The table below collects the calculated net spin moment per atom and Fermi velocity of 8 crystals that contain copper, obtained with LDA in FLEUR. Prior to the calculations, PBEsol was used to relax the crystal structures. The mean atomic mass in the table is not a result of the calculations but follows from the formula.

| crystal | net moment per atom (μB) | mean Fermi velocity (×10⁵ m/s) | mean atomic mass (u) |
|---|---|---|---|
| Al2CoCu (P4/mmm) | 0.0 | 4.5 | 44.1 |
| Ti2CoCu (P4/mmm) | 0.0 | 2.4 | 54.6 |
| NiCu (WC type) | 0.0 | 3.4 | 61.1 |
| Al2CoCu (P4mm) | 0.1 | 3.8 | 44.1 |
| CoNiCu2 (R-3m) | 0.4 | 2.9 | 61.2 |
| CoCu2Pt (Pmmm) | 0.5 | 2.5 | 95.3 |
| CoCuAg (Imm2) | 0.5 | 2.2 | 76.8 |
| CrInCuRu (P4mm) | 0.7 | 2.0 | 82.9 |

Across the table, the Fermi velocity is highest for Al2CoCu (P4/mmm) (4.5 ×10⁵ m/s) and lowest for CrInCuRu (2.0 ×10⁵ m/s). As a rule, the mean atomic mass tends to be lower where the Fermi velocity is higher. An exception appears with CoNiCu2 and Ti2CoCu. Although CoNiCu2 has the higher Fermi velocity (2.9 ×10⁵ m/s against 2.4 ×10⁵ m/s), its mean atomic mass of 61.2 u is higher than the 54.6 u of Ti2CoCu.